**Calculated volume per atom and density for crystals that contain aluminium**

What follows is a table of 15 crystals that contain aluminium. The volume per atom and density in it were calculated at the SevenNet-0 level with SevenNet. The mean atomic mass column needs no calculation at all, since the formula fixes it.

| crystal | volume per atom (Å³) | density (g/cm³) | mean atomic mass (u) |
|---|---|---|---|
| VAlO3 (R-3) | 9.714 | 4.305 | 25 |
| CaZrAl2O6 (Imm2) | 10.223 | 4.569 | 28 |
| Al2SeO2 (I4/mmm) | 12.421 | 4.410 | 33 |
| BaTiAl2O6 (P4/mmm) | 10.670 | 5.216 | 34 |
| TiAl2 (P-3m1) | 16.297 | 3.458 | 34 |
| Sc5AlIn2N8 (P2) | 11.455 | 5.377 | 37 |
| Al2FeCo (Pmc2_1) | 12.066 | 5.806 | 42 |
| Al5CoNi3Cu (P4mm) | 12.263 | 5.870 | 43 |
| TaAlO4 (C2/m) | 12.099 | 6.220 | 45 |
| AlIn3O6 (Cm) | 12.927 | 6.004 | 47 |
| ScAlBi2O6 (R3) | 12.664 | 7.683 | 59 |
| Al2In2As3N (Pm) | 21.613 | 5.017 | 65 |
| Li3Al2Bi2 (C2/m) | 23.455 | 4.983 | 70 |
| AlAgSe2 (R3m) | 25.912 | 4.691 | 73 |
| AlIr3 (P-3m1) | 14.383 | 17.423 | 151 |

As a rough rule, crystals with a higher mean atomic mass here also tend to have a larger volume per atom, though not in every case. Compare TaAlO4 with TiAl2. Although TaAlO4 has the higher mean atomic mass, 45 u against 34 u, its volume per atom of 12.099 Å³ is smaller than that of TiAl2, 16.297 Å³. The 7 crystals that contain oxygen have a mean volume per atom of 11.531 Å³, and the rest have a mean of 17.180 Å³. If you sort by volume per atom, AlAgSe2 comes out on top with 25.912 Å³ and VAlO3 at the bottom with 9.714 Å³. Not every crystal in this list can necessarily be made. Calculations of this kind cannot show that, and some of the entries exist only on paper.